### Crystals of three elements and their calculated elastic constant C13, elastic constant C33, elastic constant C44 and effective electron mass

We take 15 crystals of three elements and compare their elastic constant C13, elastic constant C33, elastic constant C44 and effective electron mass, calculated with PBEsol using VASP.

```json
[
  {"crystal": "InBN2 (I-42d)", "C13 (GPa)": 184.73, "C33 (GPa)": 248, "C44 (GPa)": 173.39, "electron mass (mₑ)": 0.33},
  {"crystal": "Ga4InN5 (I-4)", "C13 (GPa)": 139.69, "C33 (GPa)": 248, "C44 (GPa)": 133.58, "electron mass (mₑ)": 0.12},
  {"crystal": "AlIn2N3 (I-4m2)", "C13 (GPa)": 130.26, "C33 (GPa)": 203, "C44 (GPa)": 96.08, "electron mass (mₑ)": 0.08},
  {"crystal": "MgSnO3 (R-3)", "C13 (GPa)": 82.98, "C33 (GPa)": 228, "C44 (GPa)": 71.14, "electron mass (mₑ)": 0.29},
  {"crystal": "MgZnO2 (R-3m)", "C13 (GPa)": 99.42, "C33 (GPa)": 319, "C44 (GPa)": 70.73, "electron mass (mₑ)": 0.27},
  {"crystal": "Al4AsP3 (I-42m)", "C13 (GPa)": 63.32, "C33 (GPa)": 123, "C44 (GPa)": 57.50, "electron mass (mₑ)": 0.30},
  {"crystal": "YSbO4 (I4_1/amd)", "C13 (GPa)": 92.44, "C33 (GPa)": 284, "C44 (GPa)": 51.61, "electron mass (mₑ)": 0.38},
  {"crystal": "CaPbSe2 (R-3m)", "C13 (GPa)": 39.95, "C33 (GPa)": 84, "C44 (GPa)": 43.64, "electron mass (mₑ)": 0.20},
  {"crystal": "GaSiO3 (P-31m)", "C13 (GPa)": 69.82, "C33 (GPa)": 210, "C44 (GPa)": 41.64, "electron mass (mₑ)": 0.39},
  {"crystal": "Sr3V2O8 (R-3m)", "C13 (GPa)": 72.32, "C33 (GPa)": 221, "C44 (GPa)": 32.33, "electron mass (mₑ)": 1.99},
  {"crystal": "BaSrF4 (P4/mmm)", "C13 (GPa)": 46.64, "C33 (GPa)": 113, "C44 (GPa)": 27.97, "electron mass (mₑ)": 0.54},
  {"crystal": "AlGa3S6 (R3)", "C13 (GPa)": 55.25, "C33 (GPa)": 164, "C44 (GPa)": 27.46, "electron mass (mₑ)": 0.11},
  {"crystal": "Zn2SeS (R3m)", "C13 (GPa)": 42.65, "C33 (GPa)": 130, "C44 (GPa)": 27.24, "electron mass (mₑ)": 0.13},
  {"crystal": "Zn3Te2Se (P3m1)", "C13 (GPa)": 31.95, "C33 (GPa)": 100, "C44 (GPa)": 21.84, "electron mass (mₑ)": 0.09},
  {"crystal": "Ba3Te2Se (P-6m2)", "C13 (GPa)": 21.74, "C33 (GPa)": 65, "C44 (GPa)": 20.98, "electron mass (mₑ)": 0.50}
]
```

The largest effective electron mass belongs to Sr3V2O8, at 1.99 mₑ, and the smallest effective electron mass to AlIn2N3, at 0.08 mₑ. Sorting by effective electron mass does not put the elastic constant C44 in any recognisable order.